# Effective electron mass and band gap for crystals that contain indium

This table holds effective electron mass and band gap of 12 crystals that contain indium. None of it is measured. I calculated everything with PBE in CP2K 2026.2. I relaxed all crystal structures with r2SCAN before these calculations. The mean atomic mass column comes straight from the formula.

```
crystal      structure  electron mass (mₑ)  mean atomic mass (u)  band gap (eV)
GaIn4P5            R3m                0.06                 68.39          0.468
Al2InAs2P        I-4m2                0.10                 58.27          1.224
GaInBN3           P3m1                0.17                 39.56          1.002
ScAlIn2N4           Cm                0.21                 44.70          1.352
Y5Sc3In4N12      I-4m2                0.25                 50.28          0.477
ScGa2InO6           R3                0.29                 39.52          2.792
In2SiGeO7           Cm                0.30                 40.21          2.459
YSc2In2N5         Amm2                0.31                 47.85          0.584
LuScIn2O6        I-42m                0.37                 54.56          1.736
Rb2KInF6         Fm-3m                0.56                 43.88          5.496
La2ScInO6           R3                0.65                 53.36          4.180
Sc3InN4           Pmm2                0.79                 38.21          1.411
```

The effective electron mass ranges from 0.06 mₑ for GaIn4P5 to 0.79 mₑ for Sc3InN4. The band gap and the effective electron mass tend to rise together in this table.

Al2InAs2P and Y5Sc3In4N12 go against this. Al2InAs2P has the larger band gap (1.224 eV against 0.477 eV), yet its effective electron mass is smaller: 0.10 mₑ against 0.25 mₑ. I see one more departure in ScAlIn2N4 and YSc2In2N5. Although ScAlIn2N4 has the larger band gap at 1.352 eV (YSc2In2N5: 0.584 eV), the effective electron mass of ScAlIn2N4 is smaller, at 0.21 mₑ compared with 0.31 mₑ for YSc2In2N5. Crystals that contain gallium (3 of them) show a mean effective electron mass of 0.17 mₑ. The others show 0.39 mₑ. PBE tends to give band gaps below the measured values.